I calculated the mean nearest-neighbour distance, transverse speed of sound and Poisson's ratio of 11 crystals that contain indium with GFN1-xTB. The program used was tblite. The results are collected in the table.

```
crystal             mean nearest-neighbour distance (Å)  transverse speed of sound (km/s)  Poisson's ratio
In4AsN3 (P-43m)                                  2.2992                             1.599            0.395
In4AsP3 (Cm)                                     2.5859                             2.131            0.345
GaIn2AsP2 (P3m1)                                 2.5040                             2.169            0.343
ScAlGa2In4N8 (C2)                                1.9963                             2.378            0.325
AlGa2In3P6 (P3m1)                                2.4780                             2.751            0.310
Al3Ga2InAs4P2 (P1)                               2.4068                             2.382            0.307
Ga2InAs2P (Imm2)                                 2.4428                             2.408            0.304
Al3GaIn2P6 (Cm)                                  2.4168                             3.106            0.297
Ga5In3P8 (P3m1)                                  2.4601                             2.856            0.296
Al3Ga2InP6 (Cm)                                  2.4122                             3.330            0.283
Ga5InP6 (Cm)                                     2.4386                             3.078            0.278
```

In this table, the Poisson's ratio and the mean nearest-neighbour distance are not clearly related. The largest mean nearest-neighbour distance in the table belongs to In4AsP3 (2.5859 Å). The smallest mean nearest-neighbour distance belongs to ScAlGa2In4N8 (1.9963 Å).